Mean nearest-neighbour distance, density and density of states near the Fermi level for a set of crystals that contain antimony

For 12 crystals that contain antimony, the mean nearest-neighbour distance, density and density of states near the Fermi level were calculated with LDA in VASP and collected in the table below. The column of mean atomic mass was derived from the chemical formula alone and was not calculated.

```
crystal	structure	mean atomic mass (u)	mean nearest-neighbour distance (Å)	density (g/cm³)	DOS within 0.2 eV of the Fermi level (states/eV per atom)
PtSb4	Ccce	136	2.7920	9.3	0.575
BaNbAg2Sb4	P4mm	117	2.9032	8.0	0.382
MgPtSb	half-Heusler	114	2.6997	9.3	0.402
MoSb	NiAs type	109	2.6903	8.8	0.666
MgSnSb2	R3m	97	2.7568	4.8	0.165
MgZrSb2	R-3m	90	2.9013	6.1	0.369
InB3Sb4	R3m	79	2.3298	6.3	0.302
MnCdSb2S2	Pm	79	2.4247	6.5	0.485
GaSb2AsP2	P3m1	75	2.4935	4.7	0.256
TiNi2Sb	Heusler	72	2.5962	8.8	0.560
Ba2ScSbS6	Fm-3m	63	2.6562	4.4	0.260
Na6ZnSb2	C2/m	50	2.9462	3.2	0.245
```

The density of states near the Fermi level was highest for MoSb and lowest for MgSnSb2, with values of 0.666 states/eV per atom and 0.165 states/eV per atom. In most pairs of crystals, the one with the higher density of states near the Fermi level also had the higher density. An example that did not follow was MoSb against MgPtSb. The density of states near the Fermi level was 0.666 states/eV per atom for MoSb and 0.402 states/eV per atom for MgPtSb, yet the density of MoSb (8.8 g/cm³) was lower than that of MgPtSb (9.3 g/cm³).